**Mean nearest-neighbour distance and density computed for crystals of space group R3m that contain phosphorus**

Calculated quantities: mean nearest-neighbour distance and density. Set: 11 crystals of space group R3m that contain phosphorus. Method: PBE. Program: VASP. Mean atomic mass is listed for reference. It is determined by the formula and not by the calculations.

| crystal | mean nearest-neighbour distance (Å) | mean atomic mass (u) | density (g/cm³) |
|---|---|---|---|
| Ga3In4As5P2 | 2.5364 | 78.93 | 5.00 |
| In2B3Sb4P | 2.3417 | 78.01 | 5.81 |
| Al2In2As3P | 2.5113 | 67.42 | 4.36 |
| AlIn6Sb4P3 | 2.6641 | 92.56 | 4.93 |
| Al4SbP3 | 2.4152 | 40.33 | 2.92 |
| Ni2PBr | 2.2074 | 57.07 | 5.14 |
| Ga5AsP2N2 | 2.1517 | 51.35 | 4.83 |
| ZnSiSbP | 2.4359 | 61.55 | 4.29 |
| Ga3InSbP3 | 2.4712 | 67.33 | 4.59 |
| HfZnP2 | 2.4396 | 76.45 | 5.52 |
| Y2Pt2SbP | 2.7302 | 120.12 | 8.82 |

The highest density in the table belongs to Y2Pt2SbP (8.82 g/cm³), the lowest to Al4SbP3 (2.92 g/cm³). The data show a tendency for a higher density to go with a higher mean atomic mass.

The tendency does not hold for Ni2PBr compared with Al2In2As3P. Although the density of Ni2PBr is higher (5.14 g/cm³ against 4.36 g/cm³), its mean atomic mass, 57.07 u, is lower than the 67.42 u of Al2In2As3P. Al2In2As3P is less dense than Ni2PBr although its atoms are heavier. The reason is the larger volume per atom of Al2In2As3P: 25.654 Å³ against 18.435 Å³. Since density is mean atomic mass divided by volume per atom, the larger volume more than offsets the higher mass. For the subset of 3 crystals that contain aluminium, the average density is 4.07 g/cm³. The complementary subset averages 5.50 g/cm³.